Calculated band gap, ionisation energy and electron affinity for single layers

What follows are calculated band gap, ionisation energy and electron affinity for 10 single layers. I did the calculations in GPAW at the PBEsol+D3(BJ) level. Before these calculations I had relaxed the crystal structures with PBEsol.

```
crystal     band gap (eV)  ionisation energy (eV)  electron affinity (eV)
BiSb3TeSe5            0.6                    5.28                    4.70
AgBiCl4               1.4                    6.02                    4.57
Al2TeSe               1.8                    5.57                    3.78
Na2SnH6Se6            1.9                    5.39                    3.44
AgBr                  2.0                    6.34                    4.38
AgCl                  2.0                    6.85                    4.87
GaSe                  2.1                    5.64                    3.50
AgI                   2.3                    5.48                    3.23
Na2SnH6S6             2.7                    5.65                    2.95
Na2SnH6O6             4.0                    5.98                    1.99
```

I get the largest band gap for Na2SnH6O6 (4.0 eV) and the smallest band gap for BiSb3TeSe5 (0.6 eV). Where the band gap is larger, the electron affinity is mostly smaller.

I'd point out AgCl and Al2TeSe as a counterexample. AgCl has a band gap of 2.0 eV and Al2TeSe one of 1.8 eV, while their electron affinities are 4.87 eV and 3.78 eV, so the electron affinity of AgCl is larger. Split by whether they contain sodium, the crystals give mean band gaps of 2.9 eV (those 3) and 1.7 eV (the rest).